Listed below are 11 crystals of space group C222 with their volume per atom and lattice parameter b, calculated in the unnamed plane-wave code at the LDA level. The mean atomic mass requires no calculation. It is fixed by the formula.

```
crystal   volume per atom (Å³)    b (Å)  mean atomic mass (u)
AgAuSn8                   24.2  11.6436                125.45
AuPdSn8                   23.5  11.4263                125.31
CuAuSn8                   23.4  11.5457                121.02
CoAuSn8                   22.5  11.2268                120.56
W2MoSn6                   18.7   8.9040                130.65
WMo2Sn6                   18.7   8.9032                120.89
TiFe3Ge8                  14.1   8.3679                 66.37
Fe3ReGe8                  14.0   8.2361                 77.90
CrFe3Ge8                  13.5   8.1932                 66.71
MnFe3Ge8                  13.4   8.1373                 66.96
TaVSi4                    13.2   8.0104                 57.37
```

The volume per atom ranges from 13.2 Å³ for TaVSi4 to 24.2 Å³ for AgAuSn8. Across the table, the volume per atom mostly increases with the lattice parameter b. Compared with AuPdSn8, CuAuSn8 has a larger lattice parameter b (11.5457 Å against 11.4263 Å) but a volume per atom that is smaller (23.4 Å³ against 23.5 Å³). This pair runs against the tendency. Splitting the table gives 4 crystals that contain gold, with a mean volume per atom of 23.4 Å³. The other crystals average 15.1 Å³.